# Computed density of states near the Fermi level, maximum shift of a host atom and outward shift of the neighbours across point defects in crystals that contain barium

For 15 point defects in crystals that contain barium, the density of states near the Fermi level, maximum shift of a host atom and outward shift of the neighbours were calculated with r2SCAN using the unnamed code, and the table gives the results.

| crystal | crystal structure | defect | DOS within 0.4 eV of the Fermi level (states/eV per atom) | max. shift of a host atom (Å) | mean outward shift of neighbours (Å) |
|---|---|---|---|---|---|
| RbKBa6 | P-6m2 | Rb-on-Ba antisite (site 1 of 2), cell of 24 atoms | 1.5 | 0.14 | 0.038 |
| Ba2MoO4 | I4/mmm | O vacancy (next to 2 Mo), cell of 34 atoms | 0.5 | 0.07 | -0.020 |
| AcBa3 | P6_3/mmc | Ac vacancy, cell of 23 atoms | 1.7 | 0.10 | -0.002 |
| BaFe2As2 | I4/mmm | Fe-on-As antisite, cell of 25 atoms | 0.7 | 0.55 | -0.199 |
| BaSrTa2O6 | P4/mmm | O vacancy (site 2 of 3), cell of 29 atoms | 0.3 | 0.11 | -0.112 |
| Ba2TiNbO6 | P4/mmm | Ti-on-Ba antisite, cell of 30 atoms | 0.3 | 0.15 | -0.007 |
| Ba3Zn2Au2P4 | P-3m1 | Au vacancy, cell of 32 atoms | 0.1 | 0.16 | 0.030 |
| Ba3TiTa2O9 | P-3m1 | Ta vacancy, cell of 44 atoms | 0.1 | 0.28 | 0.247 |
| Ba6Bi3O2 | I4/mmm | O vacancy, cell of 32 atoms | 0.5 | 0.39 | 0.264 |
| Ba2LuCu3O6 | P4/mmm | O vacancy (5-fold site), cell of 47 atoms | 0.2 | 0.08 | -0.047 |
| BaSi2 | CdI2 type | Ba-on-Si antisite, cell of 54 atoms | 0.3 | 0.40 | 0.211 |
| BaPtP | P2_13 | Pt vacancy, cell of 23 atoms | 0.4 | 0.17 | 0.171 |
| Ba2Sr7 | P-3m1 | Ba vacancy, cell of 35 atoms | 1.4 | 0.24 | -0.205 |
| BaCuAs | P6_3/mmc | Cu vacancy, cell of 23 atoms | 0.2 | 0.08 | 0.080 |
| Ba5Si3 | P4/ncc | Si vacancy (next to 1 Si), cell of 31 atoms | 0.5 | 0.30 | -0.020 |

The largest maximum shift of a host atom in the table belongs to the Fe-on-As antisite in BaFe2As2, at 0.55 Å, and the smallest to the O vacancy in Ba2MoO4, at 0.07 Å. Across the table, the outward shift of the neighbours says little about the maximum shift of a host atom.